**Band gaps of crystals that contain antimony from calculation**

For 15 crystals that contain antimony, the following table gives the band gaps. These values come from calculations with HSE06@PBE, carried out in GPAW. The structures used here were not relaxed with the same method but had been relaxed beforehand with r2SCAN. The mean atomic mass requires no calculation of the crystal at all, since it follows from the formula. Calculations of this kind do not show whether all of these crystals can actually be made, and some of them exist only on paper.

| crystal | band gap (eV) | mean atomic mass (u) |
|---|---|---|
| Al2Ga3Sb5 (C2) | 1.20 | 87 |
| NaSbF6 (Fm-3m) | 7.71 | 32 |
| InAlSb2 (P-4m2) | 1.07 | 96 |
| TaSbO5 (I4mm) | 3.90 | 55 |
| AlGa3SbAs3 (Amm2) | 0.95 | 73 |
| NaSbO3 (Pnma) | 2.99 | 39 |
| Cs3SbAsI9 (P3m1) | 1.98 | 124 |
| Al4SbAs3 (Cm) | 1.62 | 57 |
| AlGa2Sb2As (Imm2) | 0.80 | 81 |
| RbSn2Sb3O12 (R-3) | 3.46 | 49 |
| K3Sb2Cl9 (P321) | 3.15 | 49 |
| Al2Ga4SbAs3P2 (Cm) | 1.14 | 62 |
| K2Sb4S7 (C2/c) | 2.20 | 61 |
| Sr2AlSbO6 (Fm-3m) | 4.13 | 42 |
| Al2In3Sb5 (C2) | 0.91 | 101 |

On the whole, the mean atomic mass and the band gap move in opposite directions: where the mean atomic mass is higher, the band gap is mostly smaller, with some exceptions. Compare Cs3SbAsI9 with AlGa3SbAs3: Cs3SbAsI9 has the higher mean atomic mass, 124 u against 73 u, while its band gap of 1.98 eV is larger than the 0.95 eV of AlGa3SbAs3. Likewise, TaSbO5 has a higher mean atomic mass than NaSbO3, at 55 u compared with 39 u, and yet the band gap of TaSbO5 (3.90 eV) is larger than that of NaSbO3 (2.99 eV). The two ends of the table in band gap are NaSbF6, with 7.71 eV, and AlGa2Sb2As, with 0.80 eV, the former having the largest band gap and the latter the smallest band gap. Grouping the table in two, the 8 crystals that contain aluminium reach a mean band gap of 1.48 eV, and the other crystals one of 3.63 eV.